## Calculated effective electron mass and band gap for crystals that contain bismuth

This entry records effective electron mass and band gap of 14 crystals that contain bismuth. The values were calculated with mBJ, using VASP. The crystal structures had been relaxed with PBE beforehand.

\begin{tabular}{lrrr}
\hline
crystal & structure & electron mass (mₑ) & band gap (eV) \\
\hline
LuV2BiO8 & I-4 & 3.08 & 2.900 \\
K6BiSbS8 & Cm & 2.01 & 2.015 \\
AlBi3O6 & R3 & 1.93 & 3.321 \\
K3BiS4 & Cmc2\_1 & 1.70 & 1.946 \\
Ba2TaBiO6 & Pmm2 & 1.44 & 2.735 \\
B3BiO6 & C2 & 1.25 & 5.278 \\
K2BiSbO6 & R3 & 0.83 & 2.677 \\
KBiO3 & R-3 & 0.77 & 2.296 \\
ScAl2BiO6 & R3 & 0.74 & 3.947 \\
ScBiO3 & R3c & 0.70 & 4.135 \\
TaPb2BiO6 & R-3 & 0.69 & 2.795 \\
CsLi6BiO6 & R-3m & 0.56 & 2.426 \\
LiSn2BiO6 & P4/mmm & 0.40 & 2.812 \\
Al4BiSb2As & I-42m & 0.11 & 1.283 \\
\hline
\end{tabular}

Sorting by effective electron mass gave no clear order in band gap. Of the crystals listed, LuV2BiO8 had the largest effective electron mass, 3.08 mₑ, and Al4BiSb2As the smallest effective electron mass, 0.11 mₑ.